Crystals of space group P-6m2: density and formation energy

The numbers below are calculated, not measured. They give density and formation energy for 20 crystals of space group P-6m2, from PBE runs in VASP 6.6.1.

```
crystal,density (g/cm³),formation energy (eV/atom)
CoRu2Mo,10.846,0.13
In2Bi3Sb,8.356,0.11
PdIr4Si,17.275,0.08
Ca2Ag2TeC,5.259,0.07
GaCu6Sn,8.618,-0.03
TaNbCo12Mo2,10.370,-0.14
Al5CuIr,6.079,-0.19
Sr2Cd5Ag5,7.297,-0.21
Ni2SeS,6.559,-0.24
Ta2SeC,13.001,-0.41
Al4P2S3,2.579,-0.47
Sc2CuGeN4,4.671,-0.48
TaMo4CN4,10.114,-0.49
HfGaAu,13.597,-0.52
ZrTa6SiC4,12.583,-0.52
Nb6AlSiC4,6.891,-0.61
TiMo3N4,8.120,-0.70
Sc2TaAsN4,7.340,-0.97
LuBe2N2Cl,6.168,-1.00
Nb5VN6,7.980,-1.12
```

Of all these crystals, PdIr4Si has the highest density and Al4P2S3 the lowest. The values are 17.275 g/cm³ and 2.579 g/cm³. Formation energy and density don't seem related here. Neither one tells you much about the other. I split the table. The 3 crystals that contain silicon average 12.250 g/cm³ in density. The remaining ones average 8.056 g/cm³. PBE tends to give slightly larger volumes than measured, so slightly lower densities.